Calculated values: maximum atomic orbital moment, density of states near the Fermi level and maximum atomic spin moment of crystals that contain cobalt

In the following table, 6 crystals that contain cobalt are compared by their maximum atomic orbital moment, density of states near the Fermi level and maximum atomic spin moment, as calculated with LDA+SOC in VASP. For the relaxation of the structures, which was done first, PBEsol was used.

```
crystal,max. orbital moment of an atom (μB),DOS within 0.2 eV of the Fermi level (states/eV per atom),max. spin moment of an atom (μB)
Fe2CoPt (I4/mmm),0.073,1.39,2.42
FeCo (CsCl type),0.066,1.01,2.59
CoPt3 (Cu3Au type),0.056,1.42,1.72
Fe2CoNi (I4/mmm),0.049,1.52,2.14
Ti2Al5Co (P4/mmm),0.027,0.68,0.36
TiCo3 (Cu3Au type),0.010,1.45,0.14
```

Among these crystals, Fe2CoPt shows the largest maximum atomic orbital moment (0.073 μB), while TiCo3 shows the smallest (0.010 μB). There is a general tendency for the maximum atomic orbital moment to be larger when the maximum atomic spin moment is larger. Compared with Fe2CoPt, FeCo has a larger maximum atomic spin moment (2.59 μB versus 2.42 μB) but a smaller maximum atomic orbital moment (0.066 μB versus 0.073 μB), contrary to the general pattern. Separating the 3 crystals that contain iron from the rest gives mean maximum atomic orbital moment values of 0.063 μB and 0.031 μB respectively.